Let's start with the table. It holds the maximum shift of a host atom, defect formation energy and outward shift of the neighbours of 18 point defects in crystals that contain indium, all computed with PET-MAD-S 1.6 in UPET.

| crystal | crystal structure | defect | max. shift of a host atom (Å) | defect formation energy (eV) | mean outward shift of neighbours (Å) |
|---|---|---|---|---|---|
| GaIn3SbP3 | R3m | Sb-on-Ga antisite, cell of 32 atoms | 0.269 | 2.1 | 0.2 |
| GaInSb2 | R3m | Sb-on-Ga antisite, cell of 28 atoms | 0.214 | 1.5 | 0.2 |
| Al3InCu2 | Fmm2 | In-on-Cu antisite, cell of 36 atoms | 0.282 | 1.8 | 0.2 |
| In3Au2Sb | R3m | Sb-on-Au antisite (next to 5 In and 3 Sb), +2% biaxial strain in the (0001) plane, cell of 24 atoms | 0.185 | 1.3 | 0.1 |
| In6SbAs4P | Pm | In-on-As antisite (site 4 of 4), cell of 24 atoms | 0.149 | 2.2 | 0.1 |
| Ga4In3As2P5 | Cm | As-on-Ga antisite (site 2 of 4), cell of 28 atoms | 0.158 | 2.3 | 0.1 |
| Li2InPd | F-43m | Li-on-Pd antisite, cell of 32 atoms | 0.082 | 1.0 | 0.1 |
| Sc2InN3 | P-3m1 | N vacancy (next to 6 Sc), cell of 23 atoms | 0.050 | 4.8 | 0.1 |
| InSbTe3 | – | Te vacancy (next to 3 In and 3 Sb), sheet, cell of 19 atoms | 0.247 | 1.2 | 0.0 |
| InAg6Sn | P4/mmm | Ag vacancy (next to 8 Ag, 2 In and 2 Sn), cell of 31 atoms | 0.123 | 0.5 | 0.0 |
| In2SbAs | P-4m2 | As-on-In antisite (next to 4 As), cell of 32 atoms | 0.050 | 1.9 | 0.0 |
| GaInAs2 | R3m | As-on-In antisite, cell of 28 atoms | 0.097 | 1.7 | -0.1 |
| Ta6InSn | Pm-3 | In vacancy, cell of 31 atoms | 0.071 | 3.8 | -0.1 |
| Ga3In3As5P | R3 | P-on-In antisite (site 2 of 3), cell of 24 atoms | 0.181 | 1.9 | -0.2 |
| Ga4In2Sb3P3 | Pmm2 | Ga-on-Sb antisite (site 2 of 2), cell of 24 atoms | 0.263 | 0.9 | -0.2 |
| Al2GaInN4 | P-42m | Al-on-In antisite, cell of 32 atoms | 0.192 | -3.3 | -0.2 |
| Al2InSb3 | I-4m2 | Al vacancy, cell of 29 atoms | 0.290 | 2.8 | -0.3 |
| Ga3In2Sb5 | C2 | In vacancy, cell of 29 atoms | 0.417 | 2.5 | -0.4 |

In this table there is no clear connection between the maximum shift of a host atom and the defect formation energy. Group the crystals into those that contain aluminium, 3 of them, and the others. The mean defect formation energy is 0.4 eV for the first group and 2.0 eV for the second. Each defect is neutral, and its energy is given for atoms exchanged with the pure elements.